## Maximum atomic orbital moment and maximum atomic spin moment of point defects in crystals that contain boron

The values of maximum atomic orbital moment and maximum atomic spin moment below were calculated, not measured. They cover 6 point defects in crystals that contain boron and were obtained with PBEsol+SOC in VASP 6.6.1. All structures come from an earlier relaxation with r2SCAN.

<table>
<tr><th>crystal</th><th>crystal structure</th><th>defect</th><th>max. orbital moment of an atom (μB)</th><th>max. spin moment of an atom (μB)</th></tr>
<tr><td>BN</td><td>wurtzite</td><td>Cu-doped, cell of 48 atoms</td><td>0.08</td><td>0.70</td></tr>
<tr><td>CuBC4N4</td><td>P-43m</td><td>25% Se</td><td>0.11</td><td>0.31</td></tr>
<tr><td>B6AsP5</td><td>Cm</td><td>P vacancy (site 1 of 5), cell of 23 atoms</td><td>0.00</td><td>0.30</td></tr>
<tr><td>Mg3BN3</td><td>P6_3/mmc</td><td>Ge-doped, cell of 42 atoms</td><td>0.05</td><td>0.28</td></tr>
<tr><td>MnB2</td><td>P6/mmm</td><td>Zn-doped, cell of 24 atoms</td><td>0.01</td><td>2.68</td></tr>
<tr><td>MoB2</td><td>P6/mmm</td><td>Cr-doped, cell of 24 atoms</td><td>0.00</td><td>1.63</td></tr>
</table>

No clear pattern links the maximum atomic spin moment to the maximum atomic orbital moment in this set. The mean maximum atomic spin moment is 0.43 μB among the 3 crystals that contain nitrogen. It is 1.54 μB among the others.